# Calculated change in volume per atom and distance to the site's neighbours for point defects in crystals that contain tellurium

The table below lists the change in volume per atom and distance to the site's neighbours of 7 point defects in crystals that contain tellurium, all calculated with PET-OMat-S in UPET.

| crystal | crystal structure | defect | change in volume (%) | mean distance to neighbours (Å) |
|---|---|---|---|---|
| AlAgTe2 | I-42d | Bi-doped, cell of 32 atoms | 0.533 | 2.787 |
| Sc2GeTe4 | I-4m2 | Ga-doped, cell of 35 atoms | 0.565 | 3.010 |
| SnPbTeS | R3m | 7.69% Cl | −0.093 | 3.266 |
| ZnHg2Te3 | Imm2 | 6.67% Bi | 0.611 | 2.786 |
| Mg2TeS | Cm | 12.5% Bi | 0.573 | 2.806 |
| CuBiTeO | P4/nmm | Pb-doped, cell of 32 atoms | 7.074 | 3.224 |
| Mg4TeSeS2 | P3m1 | 12.5% As, −2% biaxial strain in the (0001) plane | 0.557 | 2.537 |

We looked for a link between the change in volume per atom and the distance to the site's neighbours, but in this table there is no clear one. The change in volume per atom ranges from −0.093 % for SnPbTeS with 7.69% Cl up to 7.074 % for Pb-doped CuBiTeO.